The densities of states near the Fermi level given here for 12 crystals that contain antimony came from PBE calculations run in CP2K. Relaxed structures were taken from prior rev-vdW-DF2 calculations. Unlike the other columns, the mean atomic mass came directly from the formula of each crystal.

```json
[
  {"crystal": "NbSbI", "structure": "P-6m2", "mean atomic mass (u)": 113.86, "DOS within 0.2 eV of the Fermi level (states/eV per atom)": 0.624},
  {"crystal": "Ga2SbCl", "structure": "P-6m2", "mean atomic mass (u)": 74.16, "DOS within 0.2 eV of the Fermi level (states/eV per atom)": 0.236},
  {"crystal": "VSbS3", "structure": "P3m1", "mean atomic mass (u)": 53.78, "DOS within 0.2 eV of the Fermi level (states/eV per atom)": 0.239},
  {"crystal": "Sr2NbSbO6", "structure": "Pmm2", "mean atomic mass (u)": 48.59, "DOS within 0.2 eV of the Fermi level (states/eV per atom)": 0.156},
  {"crystal": "WSbS3", "structure": "P3m1", "mean atomic mass (u)": 80.36, "DOS within 0.2 eV of the Fermi level (states/eV per atom)": 0.540},
  {"crystal": "SbTeBr", "structure": "P-6m2", "mean atomic mass (u)": 109.75, "DOS within 0.2 eV of the Fermi level (states/eV per atom)": 0.661},
  {"crystal": "GaBSb2", "structure": "P-6m2", "mean atomic mass (u)": 81.01, "DOS within 0.2 eV of the Fermi level (states/eV per atom)": 0.436},
  {"crystal": "GaBSbP", "structure": "R3m", "mean atomic mass (u)": 58.32, "DOS within 0.2 eV of the Fermi level (states/eV per atom)": 0.346},
  {"crystal": "ScInSbI", "structure": "P-6m2", "mean atomic mass (u)": 102.11, "DOS within 0.2 eV of the Fermi level (states/eV per atom)": 0.858},
  {"crystal": "Al2SbCl", "structure": "P-6m2", "mean atomic mass (u)": 52.79, "DOS within 0.2 eV of the Fermi level (states/eV per atom)": 0.261},
  {"crystal": "WSbBr", "structure": "P-6m2", "mean atomic mass (u)": 128.50, "DOS within 0.2 eV of the Fermi level (states/eV per atom)": 0.760},
  {"crystal": "Tl2SbCl", "structure": "P-6m2", "mean atomic mass (u)": 141.49, "DOS within 0.2 eV of the Fermi level (states/eV per atom)": 0.435}
]
```

The density of states near the Fermi level ranged from 0.156 states/eV per atom for Sr2NbSbO6 to 0.858 states/eV per atom for ScInSbI. Where the density of states near the Fermi level was higher, the mean atomic mass was mostly higher too. Not every pair followed it. ScInSbI had a higher density of states near the Fermi level than Tl2SbCl (0.858 states/eV per atom against 0.435 states/eV per atom), but a mean atomic mass of 102.11 u, which was lower than the 141.49 u of Tl2SbCl. A close match in density of states near the Fermi level (0.436 states/eV per atom for GaBSb2, 0.435 states/eV per atom for Tl2SbCl) did not carry over to the mean atomic mass, which was 81.01 u and 141.49 u respectively. The 3 crystals that contain chlorine averaged 0.311 states/eV per atom in density of states near the Fermi level, while all other crystals averaged 0.513 states/eV per atom.

Some of the crystals listed here exist only on paper. The calculations did not establish whether each of them can be made.